# Table: minimum direct gaps of crystals that contain barium

This table holds the calculated minimum direct gaps of 9 crystals that contain barium. The calculations were done in Quantum ESPRESSO at the PBEsol+U level. Before these calculations, all structures were relaxed with r2SCAN. The mean atomic mass is taken from the formula of each crystal rather than from the calculations.

```
crystal    structure  minimum direct gap (eV)  mean atomic mass (u)
BaCu2O2       I4/mmm                     0.43                    59
BaCu2Se2      I4/mmm                     0.56                    84
BaCu2S2       I4/mmm                     0.72                    66
Ba2TiPbO6     P4/mmm                     1.25                    63
Ba2VInO6       Fm-3m                     1.87                    54
Ba2ZrTiO6     P4/mmm                     2.62                    51
BaCaTi2O6       Amm2                     2.74                    37
BaCaHf2O6       Amm2                     4.08                    63
Ba2TaInO6      Fm-3m                     4.28                    67
```

In this table, the mean atomic mass and the minimum direct gap show no clear relation. The largest minimum direct gap in the table belongs to Ba2TaInO6, with 4.28 eV, and the smallest to BaCu2O2, with 0.43 eV.